**Calculated volume per atom, band gap and density for crystals that contain oxygen**

Listed are 13 crystals that contain oxygen with their volume per atom, band gap and density, as calculated in the unnamed plane-wave code with HSE06.

\begin{tabular}{lrrr}
\hline
crystal & volume per atom (Å³) & band gap (eV) & density (g/cm³) \\
\hline
ZrHfO4 (Pc) & 11.63 & 5.47 & 7.940 \\
ScGaO3 (P6\_3/mmc) & 10.98 & 4.70 & 4.920 \\
BaSr3O8 (Immm) & 14.67 & 4.35 & 4.981 \\
PbZrO3 (R3m) & 14.66 & 4.21 & 7.848 \\
Ba3Zr2TiO9 (P-3m1) & 13.96 & 4.09 & 6.236 \\
Cd2SnO4 (Pbam) & 12.67 & 2.09 & 7.633 \\
Ca3GeO (Pm-3m) & 20.99 & 0.50 & 3.305 \\
CaCu2O3 (Pmmn) & 12.37 & 0.00 & 4.813 \\
V4C3O (R-3m) & 8.81 & 0.00 & 6.024 \\
VSnO2 (R-3m) & 13.57 & 0.00 & 6.169 \\
CuO (P4\_2/mmc) & 10.88 & 0.00 & 6.071 \\
Ba2HfTaO6 (Fm-3m) & 14.06 & 0.00 & 8.625 \\
SrYFe2O5 (P4/mmm) & 12.39 & 0.00 & 5.483 \\
\hline
\end{tabular}

No clear relation between band gap and volume per atom was found in this table.